**Crystals that contain strontium: computed volume per atom and minimum direct gap**

PBEsol calculations with GPAW were performed for 13 crystals that contain strontium, and the resulting volume per atom and minimum direct gap are given in the table.

| crystal | structure | volume per atom (Å³) | minimum direct gap (eV) |
|---|---|---|---|
| Sr2Si | Pnma | 32.2 | 0.3 |
| SrLa2SnO6 | P2_1/c | 15.5 | 1.9 |
| SrMgO4 | I422 | 11.5 | 2.8 |
| BaSr2O3 | P-3m1 | 18.2 | 2.6 |
| Sr2PdO3 | Immm | 14.8 | 0.5 |
| BaSrCl4 | P4/mmm | 29.5 | 5.0 |
| NaSrAs | P-62m | 26.6 | 0.9 |
| Sr2ZrHfO6 | Fm-3m | 14.0 | 3.5 |
| Sr2TaAlO6 | C2/m | 11.8 | 3.6 |
| SrZrTiPbO6 | F-43m | 13.0 | 2.5 |
| SrZrAl2O6 | P4/mmm | 10.0 | 2.3 |
| Sr2ZrSnO6 | Fm-3m | 13.7 | 4.2 |
| Ba2SrWO6 | R-3 | 15.7 | 3.0 |

Within this table, the volume per atom shows no systematic dependence on the minimum direct gap. For the 10 crystals that contain oxygen, the volume per atom averages 13.8 Å³, against 29.4 Å³ for all other entries. The volumes per atom range from 10.0 Å³ for SrZrAl2O6 to 32.2 Å³ for Sr2Si.